Screening results: mean nearest-neighbour distance and formation energy for crystals of space group R-3m

This table brings together the mean nearest-neighbour distance and formation energy of 7 crystals of space group R-3m. The numbers come from calculations with PBE in VASP 6.6.1. Mean atomic masses are included for reference. They come from the formulas, not from the calculations.

\begin{tabular}{lrrr}
\hline
crystal & mean nearest-neighbour distance (Å) & formation energy (eV/atom) & mean atomic mass (u) \\
\hline
CoPtO2 & 1.939 & -0.856 & 71.50 \\
AuPt & 2.848 & 0.031 & 196.03 \\
ZrGeN2 & 2.301 & -0.557 & 47.97 \\
K4CdP2 & 2.937 & -0.364 & 47.25 \\
Ti4MoN5 & 2.122 & -1.423 & 35.75 \\
CsK3Cl4 & 3.249 & -1.976 & 49.00 \\
CoPdSe2 & 2.375 & -0.158 & 80.82 \\
\hline
\end{tabular}

At the top of the range, the mean nearest-neighbour distance of CsK3Cl4 is largest, at 3.249 Å. At the bottom sits CoPtO2, with 1.939 Å. We see no clear connection between the mean nearest-neighbour distance and the mean atomic mass across these crystals.